## Elastic constant C33 and elastic constant C13 of crystals that contain zinc

Below are MACE-MPA-0+D3(BJ) values of elastic constant C33 and elastic constant C13 for 8 crystals that contain zinc, obtained with MACE. The column of mean atomic mass follows directly from each formula.

```
crystal,structure,C33 (GPa),mean atomic mass (u),C13 (GPa)
Zn4SiGeO8,I-4,169,35.02,111.5
Sc2ZnSnO6,P-6m2,178,37.00,117.5
Zn3CdO4,R-3m,279,46.57,127.2
MgZnCd2O4,P3m1,181,47.31,83.3
Zn2PI,P3m1,56,72.16,13.6
ZnCdSeS,R3m,107,72.21,40.1
Cs2Zn3TeN2,P6/mmm,49,77.20,0.9
ZnSnSe2,R3m,43,85.51,10.4
```

Elastic constant C33 and elastic constant C13 tend to increase together across the table. Compared with Zn4SiGeO8, MgZnCd2O4 has a higher elastic constant C33, 181 GPa against 169 GPa, but a lower elastic constant C13, 83.3 GPa against 111.5 GPa. Crystals that contain oxygen (4 in total) average 109.9 GPa in elastic constant C13, the others 16.2 GPa.